For 9 crystals of space group F-43m we calculated the Fermi velocity and density of states near the Fermi level with PBE, using FLEUR, and the results are collected in the following table. The calculations start from structures that had already been relaxed with PBEsol. The column with the mean atomic mass needs no calculation, since the formula fixes it.

```
crystal   mean atomic mass (u)  mean Fermi velocity (×10⁵ m/s)  DOS within 0.2 eV of the Fermi level (states/eV per atom)
NiCuRhRu                  81.6                           1.818                                                        1.1
TiNiWMo                   96.6                           2.754                                                        1.3
Zn2HgPb                  134.6                          11.091                                                        0.4
InCu2Ag                   87.4                          12.850                                                        0.3
Li2InNi                   46.8                           6.847                                                        0.5
Li2InPd                   58.8                           8.897                                                        0.4
Mn2PtMo                  100.2                           2.506                                                        1.1
AlCu2Ag                   65.5                          12.360                                                        0.3
MgInAgSn                  91.4                           8.918                                                        0.4
```

Of the crystals in the table, InCu2Ag has the highest Fermi velocity, at 12.850 ×10⁵ m/s, and NiCuRhRu has the lowest Fermi velocity, at 1.818 ×10⁵ m/s. On the whole, the Fermi velocity goes down as the density of states near the Fermi level goes up: where the density of states near the Fermi level is higher, the Fermi velocity tends to be lower. Not every pair fits. TiNiWMo has a density of states near the Fermi level of 1.3 states/eV per atom and NiCuRhRu one of 1.1 states/eV per atom, so the density of states near the Fermi level of TiNiWMo is higher, but the Fermi velocity of TiNiWMo is higher: 2.754 ×10⁵ m/s, compared with 1.818 ×10⁵ m/s for NiCuRhRu.